**Net spin moment per atom and band gap of crystals that contain rubidium**

We calculated the net spin moment per atom and band gap of 6 crystals that contain rubidium with WC, running the calculations in FLEUR MaX-R8.1. The table gathers the results. The geometry of each crystal comes from an earlier relaxation with PBEsol, a separate method. Unlike the other values, the mean atomic mass is simply worked out from the formula of each crystal.

| crystal | structure | net moment per atom (μB) | mean atomic mass (u) | band gap (eV) |
|---|---|---|---|---|
| RbSmTe2 | R-3m | 1.261 | 122.8 | 0.000 |
| RbNdTe2 | R-3m | 0.750 | 121.2 | 0.000 |
| Rb2MnTe2 | Ibam | 1.000 | 96.2 | 0.788 |
| Rb2VAsP | Immm | 0.404 | 65.6 | 0.000 |
| RbNiCl3 | P6_3/mmc | 0.400 | 50.1 | 0.903 |
| RbMnF3 | cubic perovskite | 0.000 | 39.5 | 2.642 |

- The largest net spin moment per atom belongs to RbSmTe2 (1.261 μB), the smallest to RbMnF3 (0.000 μB).
- In this table, net spin moment per atom and mean atomic mass tend to move in the same direction, with a larger net spin moment per atom in most cases pairing with a higher mean atomic mass.
- Rb2MnTe2 and RbNdTe2 run against this tendency. Rb2MnTe2 has the larger net spin moment per atom of the two (1.000 μB and 0.750 μB), while its mean atomic mass is lower (96.2 u and 121.2 u).
- If we take only the crystals that contain tellurium, there are 3 of them, and their mean net spin moment per atom is 1.004 μB. The remaining ones come to 0.268 μB.

Band gaps calculated with WC are usually smaller than measured ones.